## Calculated electron affinity and minimum direct gap of films with (100) faces

The table below contains 8 films with (100) faces, together with their electron affinity and minimum direct gap as calculated in GPAW 26.7.0 with WC. The crystal structures had been relaxed with r2SCAN before these calculations.

```json
[
  {"crystal": "CdPb2S3(100)", "crystal structure": "Immm", "film": "4.0 Å", "electron affinity (eV)": 2.960, "minimum direct gap (eV)": 2.10},
  {"crystal": "SiGe(100)", "crystal structure": "Ama2", "film": "9.8 Å, H-capped", "electron affinity (eV)": 3.386, "minimum direct gap (eV)": 0.99},
  {"crystal": "Sr2TiSnO6(100)", "crystal structure": "I4/m", "film": "11.2 Å", "electron affinity (eV)": 3.674, "minimum direct gap (eV)": 2.67},
  {"crystal": "MgHg2Te3(100)", "crystal structure": "I-4m2", "film": "6.9 Å", "electron affinity (eV)": 3.999, "minimum direct gap (eV)": 1.07},
  {"crystal": "Cd3TeSeS(100)", "crystal structure": "Imm2", "film": "6.5 Å", "electron affinity (eV)": 4.168, "minimum direct gap (eV)": 1.21},
  {"crystal": "Al2InSb3(100)", "crystal structure": "I-4m2", "film": "11.1 Å", "electron affinity (eV)": 4.197, "minimum direct gap (eV)": 0.89},
  {"crystal": "P3N5(100)", "crystal structure": "Imm2", "film": "5.2 Å", "electron affinity (eV)": 4.464, "minimum direct gap (eV)": 1.46},
  {"crystal": "TiWO5(100)", "crystal structure": "Pmn2_1", "film": "7.6 Å", "electron affinity (eV)": 4.977, "minimum direct gap (eV)": 2.26}
]
```

The minimum direct gap and the electron affinity show no clear relation in this table. The largest minimum direct gap in the table belongs to Sr2TiSnO6(100), at 2.67 eV, and the smallest to Al2InSb3(100), at 0.89 eV.